## Point defects in crystals that contain iron: maximum atomic spin moment, change in volume per atom and distance to the site's neighbours

For each of 12 point defects in crystals that contain iron, the table shows the maximum atomic spin moment, change in volume per atom and distance to the site's neighbours. These figures were computed with PBE, using VASP.

```
crystal    crystal structure                      defect  max. spin moment of an atom (μB)  change in volume (%)  mean distance to neighbours (Å)
Fe3Re               P6_3/mmc  Cr-doped, cell of 24 atoms                             0.513                −0.984                            2.501
Fe5Ni4Pt                P2/m                      25% Cu                             2.710                 1.006                            2.589
FePd3             Cu3Au type                      25% Mn                             3.898                 0.502                            2.767
FeNiPdPt                Pmmm                    12.5% Ge                             3.204                 0.914                            2.728
Fe2Ni                 I4/mmm                    11.1% Cu                             2.571                 0.758                            2.524
Fe3CoB4                   Pm                     12.5% P                             1.135                 4.417                            1.987
Fe3Co5                  Pmm2                    16.7% Ru                             2.743                 1.921                            2.499
Fe3Ni3Pt2              P-4m2                    8.33% Ga                             2.902                 0.436                            2.650
Fe2CoNi               P4/mmm                      25% Zn                             2.705                 1.275                            2.658
FeSe               NiAs type  Bi-doped, cell of 32 atoms                             2.484                 2.312                            2.759
FeNiPt2               P4/mmm                      25% Al                             2.970                 0.839                            2.697
FeSn                  P6/mmm  Al-doped, cell of 36 atoms                             1.991                −0.942                            2.572
```

Fe3CoB4 with 12.5% P has the largest change in volume per atom in the table, 4.417 %. The smallest change in volume per atom belongs to Cr-doped Fe3Re, at −0.984 %. The distance to the site's neighbours does not follow the change in volume per atom in any consistent way here. Splitting the table helps here. The 3 crystals that contain cobalt have a mean change in volume per atom of 2.538 %, the others one of 0.538 %.